## Formation energy and lattice parameter b of crystals of space group Pm that contain silicon

Using the unnamed code with PBEsol, we obtained the formation energy and lattice parameter b of 12 crystals of space group Pm that contain silicon, listed in the table below.

| crystal | formation energy (eV/atom) | b (Å) |
|---|---|---|
| Zr2HfSi3N8 | -1.117 | 3.18 |
| Zr3Hf4IrSi8 | -0.826 | 3.80 |
| HfTi3Si3Ge | -0.800 | 3.63 |
| ZrHf4Ti2IrSi8 | -0.787 | 3.77 |
| Co2NiIrSi4 | -0.650 | 3.02 |
| Ti3NbSi3Ge | -0.541 | 3.58 |
| Ti3VSi3Ge | -0.518 | 3.53 |
| Ti3TaSi3Ge | -0.508 | 3.58 |
| Ni3PdSi2Ge2 | -0.482 | 3.40 |
| ZrNbW2Si4 | -0.417 | 4.05 |
| Nb3Ru3Si2GeSn | -0.285 | 3.74 |
| Si7C | 0.160 | 3.61 |

ZrNbW2Si4 reaches the largest lattice parameter b in the table (4.05 Å), while Co2NiIrSi4 has the smallest (3.02 Å). Knowing the lattice parameter b of a crystal here says little about its formation energy.

The lattice parameter b barely separates Ti3NbSi3Ge (3.58 Å) from Si7C (3.61 Å), while the formation energy does: -0.541 eV/atom against 0.160 eV/atom. The 3 crystals that contain niobium have a mean lattice parameter b of 3.79 Å, the others one of 3.50 Å.